This table holds calculated maximum gap near the Fermi level, change in volume per atom and distance to the site's neighbours for 6 zinc-doped crystals. The calculations used PBE and were run in VASP 6.6.1.

```
crystal    crystal structure                                                             defect  max. gap near the Fermi level (eV)  change in volume (%)  mean distance to neighbours (Å)
GaInAsP                 Pmm2  Zn-doped, −1% biaxial strain in the (100) plane, cell of 32 atoms                                 0.3                -0.149                            2.442
InBr                    Cmcm                                         Zn-doped, cell of 24 atoms                                 0.7                -4.674                            3.029
In2O3                   Ia-3                                         Zn-doped, cell of 40 atoms                                 0.8                -0.968                            2.151
B2Te5                   I4/m                                         Zn-doped, cell of 28 atoms                                 0.9                 0.531                            2.628
Tl2PdCl4              P4/mmm                                         Zn-doped, cell of 28 atoms                                 1.2                 0.079                            2.884
La2AlGaO6                R-3                                         Zn-doped, cell of 40 atoms                                 4.3                 0.738                            2.070
```

The largest maximum gap near the Fermi level is found for Zn-doped La2AlGaO6, with 4.3 eV. The smallest is found for Zn-doped GaInAsP, with 0.3 eV. Where the change in volume per atom is larger, the maximum gap near the Fermi level is mostly larger too.

Zn-doped GaInAsP and Zn-doped InBr go against this tendency. Zn-doped GaInAsP has the larger change in volume per atom of the two (-0.149 % against -4.674 %). Yet its maximum gap near the Fermi level is smaller: 0.3 eV against 0.7 eV. The mean maximum gap near the Fermi level is 0.6 eV for crystals that contain indium, of which there are 3. For the rest it is 2.1 eV.